Listed here are 10 point defects in crystals that contain vanadium with their maximum shift of a host atom, defect formation energy and outward shift of the neighbours, all calculated with MACE-MPA-0 using MACE.

| crystal | crystal structure | defect | max. shift of a host atom (Å) | defect formation energy (eV) | mean outward shift of neighbours (Å) |
|---|---|---|---|---|---|
| V6SiGe | Pm-3 | Si-on-Ge antisite, cell of 32 atoms | 0.032 | -0.55 | -0.031 |
| ZrVAl6 | P4/mmm | Al-on-V antisite, cell of 32 atoms | 0.070 | 0.75 | 0.012 |
| Nb4VSe8 | P6_3/mmc | Se vacancy (3-fold site), cell of 25 atoms | 0.056 | 2.94 | 0.032 |
| VAlHN2 | P-6m2 | V vacancy, +2% biaxial strain in the (0001) plane, cell of 34 atoms | 0.410 | 4.26 | 0.376 |
| TiVC2 | P4/mmm | C vacancy (next to 4 Ti and 2 V), cell of 31 atoms | 0.156 | 0.26 | 0.102 |
| HfNb2VC4 | R3m | C vacancy (next to 3 Hf and 3 Nb), cell of 31 atoms | 0.078 | 0.69 | 0.062 |
| ZrTiVN3 | P3m1 | N vacancy (next to 3 V and 3 Zr), cell of 23 atoms | 0.121 | 2.23 | 0.053 |
| VZn3 | Cu3Au type | V vacancy, cell of 31 atoms | 0.040 | 0.83 | -0.040 |
| V6GaGe | Pm-3 | Ge vacancy, cell of 31 atoms | 0.050 | 4.07 | -0.036 |
| NbVC2 | P-6m2 | V vacancy, cell of 35 atoms | 0.210 | 4.67 | 0.142 |

There is a general tendency for a larger outward shift of the neighbours to be accompanied by a larger maximum shift of a host atom. The tendency does not hold for the Si-on-Ge antisite in V6SiGe and the V vacancy in VZn3. Here the crystal with the larger outward shift of the neighbours, the Si-on-Ge antisite in V6SiGe (-0.031 Å against -0.040 Å), has the smaller maximum shift of a host atom (0.032 Å against 0.040 Å). The largest outward shift of the neighbours in the table belongs to the V vacancy in VAlHN2, at 0.376 Å, and the smallest to the V vacancy in VZn3, at -0.040 Å.